Worked example: maximum atomic spin moment, formation energy and volume per atom of crystals that contain cobalt

We start from a table of 12 crystals that contain cobalt. For each one it gives the maximum atomic spin moment, formation energy and volume per atom, as calculated with r2SCAN+rVV10 in the unnamed plane-wave code. Calculations of this kind do not tell us whether all of these crystals can be made. Some of them exist only on paper.

| crystal | structure | max. spin moment of an atom (μB) | formation energy (eV/atom) | volume per atom (Å³) |
|---|---|---|---|---|
| CoCu | CsCl type | 1.8 | 0.307 | 11.0 |
| Co4W | I4/m | 1.5 | 0.111 | 11.4 |
| CoRh | WC type | 2.2 | 0.008 | 12.4 |
| Co7Ni2 | P-31m | 2.0 | -0.010 | 10.6 |
| In2Co6CN | Fm-3m | 1.2 | -0.014 | 11.1 |
| Co3Pt | Cu3Au type | 2.1 | -0.100 | 12.1 |
| CdCoSe2 | P-4m2 | 2.5 | -0.243 | 23.5 |
| Al2InFe3Co6 | Immm | 3.0 | -0.252 | 11.8 |
| MgCd3Co2O6 | P31m | 2.4 | -1.388 | 13.8 |
| CoMoTeO6 | P2_12_12 | 2.6 | -1.602 | 12.8 |
| TiCoF6 | P4/mmm | 2.6 | -3.087 | 14.4 |
| HfCoF6 | Fm-3m | 2.6 | -3.301 | 16.0 |

Here the volume per atom and the formation energy tend to move in opposite directions. Check CdCoSe2 and CoMoTeO6 for yourself. CdCoSe2 has the larger volume per atom (23.5 Å³, against 12.8 Å³ for CoMoTeO6), yet its formation energy (-0.243 eV/atom) is higher than that of CoMoTeO6 (-1.602 eV/atom). In this set, no crystal has a volume per atom above that of CdCoSe2 (23.5 Å³), and none has one below that of Co7Ni2 (10.6 Å³).